### Calculated band gap and density for crystals that contain selenium

Using VASP 6.6.1 with LAK, the band gap and density were calculated for 18 crystals that contain selenium. The table below shows what came out. The mean atomic mass in the table comes from the formula of each crystal, not from the calculations. These results say nothing about whether each crystal can be made in practice. A few of them exist only on paper.

| crystal | structure | band gap (eV) | density (g/cm³) | mean atomic mass (u) |
|---|---|---|---|---|
| Pb2TeSe | P3m1 | 1.6 | 6.0 | 155.24 |
| Hg2TeSe | P3m1 | 0.0 | 7.3 | 151.94 |
| HgSe | zinc blende | 0.0 | 7.4 | 139.78 |
| SnPb4Se5 | I4/mmm | 0.7 | 7.2 | 134.24 |
| CdHg3Se4 | R3m | 0.0 | 6.8 | 128.76 |
| CdHg2Se3 | P3m1 | 0.0 | 6.7 | 125.08 |
| ZnBiAsSe | R3m | 0.5 | 5.7 | 107.06 |
| CsLuSeS | P2/m | 2.4 | 5.7 | 104.73 |
| HfSnSe4 | Cmmm | 0.0 | 6.2 | 102.18 |
| CdSe | zinc blende | 1.2 | 5.3 | 95.69 |
| GeSnSe4 | Cmmm | 0.0 | 5.2 | 84.54 |
| Ga2CdSe4 | I-4 | 2.1 | 4.9 | 81.11 |
| Zn3HgSe2S2 | P3m1 | 1.4 | 5.4 | 77.35 |
| Mg3Cd3Se5S | P31m | 2.1 | 4.2 | 69.76 |
| Mg3Ag2Se4 | P-43m | 1.6 | 4.2 | 67.17 |
| Sc2AsSe | R-3m | 0.0 | 4.8 | 60.95 |
| Y2SeO2 | P-3m1 | 2.8 | 5.4 | 57.76 |
| Mg6TeSe5 | C2/m | 2.0 | 4.2 | 55.69 |

We can split the table into two groups. The 3 crystals that contain magnesium have an average density of 4.2 g/cm³, and the other crystals average 6.0 g/cm³. There is a tendency in the table: where the mean atomic mass is higher, the density is usually higher as well. It is a tendency, not a strict law, so some crystals may not follow it. Ga2CdSe4 does not follow this pattern. Its mean atomic mass of 81.11 u is higher than the 57.76 u of Y2SeO2, yet its density, 4.9 g/cm³, is lower than that of Y2SeO2 (5.4 g/cm³). Density is the mean atomic mass divided by the volume per atom. For Ga2CdSe4 the volume per atom is 27.4 Å³, while for Y2SeO2 it is 17.8 Å³. This difference in volume explains why Ga2CdSe4 is less dense than Y2SeO2, even with its heavier atoms.